The table below gives maximum shift of a host atom, defect formation energy and outward shift of the neighbours for 11 point defects in crystals that contain tellurium. All values were obtained from PBE calculations carried out in VASP.

| crystal | crystal structure | defect | max. shift of a host atom (Å) | defect formation energy (eV) | mean outward shift of neighbours (Å) |
|---|---|---|---|---|---|
| TeO2 | P4_32_12 | Te vacancy, cell of 23 atoms | 1.13 | 5.24 | 0.69 |
| ScCuTeO | Pmm2 | Sc vacancy, cell of 31 atoms | 1.15 | 5.19 | 0.22 |
| BiSbTe2Se | – | Bi-on-Sb antisite, sheet, cell of 20 atoms | 0.08 | -0.28 | 0.05 |
| SrHfSb2Te2 | P4mm | Hf-on-Sb antisite, cell of 24 atoms | 0.55 | 0.09 | 0.04 |
| Sb4Te5Se | Cm | Se-on-Sb antisite (site 1 of 4), cell of 30 atoms | 0.34 | 1.15 | 0.01 |
| CdSnTe2 | Cmmm | Sn-on-Te antisite (site 4 of 4), cell of 24 atoms | 0.33 | 1.14 | -0.07 |
| BiSb3Te3Se3 | – | Se vacancy (next to 1 Bi and 5 Sb), sheet, cell of 19 atoms | 0.33 | 1.73 | -0.10 |
| Bi3SbTe6 | – | Sb-on-Te antisite (site 1 of 6), sheet, cell of 20 atoms | 0.13 | 1.22 | -0.11 |
| Mg2Cd3Te5 | R3m | Te vacancy (site 2 of 5), cell of 29 atoms | 1.14 | 3.15 | -0.22 |
| ZnTe | I-4m2 | Zn-on-Te antisite, −1% biaxial strain in the (001) plane, cell of 32 atoms | 0.70 | 3.99 | -0.23 |
| ZnCd4TeSe4 | R3m | Se vacancy (site 3 of 4), cell of 29 atoms | 0.67 | 2.67 | -0.30 |

The defect formation energy and the maximum shift of a host atom broadly rise together: a higher defect formation energy usually goes with a larger maximum shift of a host atom. An example that departs from the trend is the Sb-on-Te antisite in Bi3SbTe6. Its defect formation energy of 1.22 eV lies above the 0.09 eV of the Hf-on-Sb antisite in SrHfSb2Te2, yet its maximum shift of a host atom is smaller: 0.13 Å against 0.55 Å. Of all entries, the Sc vacancy in ScCuTeO shows the largest maximum shift of a host atom and the Bi-on-Sb antisite in BiSbTe2Se the smallest, at 1.15 Å and 0.08 Å respectively. Averaged over the 3 crystals that contain bismuth, the maximum shift of a host atom is 0.18 Å. For the remaining crystals, the average is 0.75 Å.